For 10 crystals of four elements, the table gives the Young's modulus and Poisson's ratio, as calculated with MACE-MPA-0 in MACE. The calculations say nothing about whether every one of these crystals can be made. Some have only been described on paper.

```
crystal,structure,Young's modulus (GPa),Poisson's ratio
Ga2B2Sb3As,Pm,86.4,0.293
CoNi3Cu2Sn2,Pm,136.8,0.344
Ga2In3SbAs4,Imm2,58.8,0.309
TiGaNiCu,P4mm,91.3,0.376
Cs4MnCoS4,I222,18.9,0.325
Ni7PtSi6Ge2,Pm,179.2,0.311
Al3In2Sb4As,Imm2,58.1,0.303
MnFe2Co2Ni7,P-4m2,255.6,0.278
PtIr7SiGe7,Cm,185.3,0.320
CaSc2SnO6,R3,178.2,0.296
```

Young's modulus and Poisson's ratio appear unrelated in these data. The highest Young's modulus belongs to MnFe2Co2Ni7, at 255.6 GPa. The lowest belongs to Cs4MnCoS4, at 18.9 GPa. Average Young's modulus of the 3 crystals that contain arsenic: 67.8 GPa. Of the others: 149.3 GPa.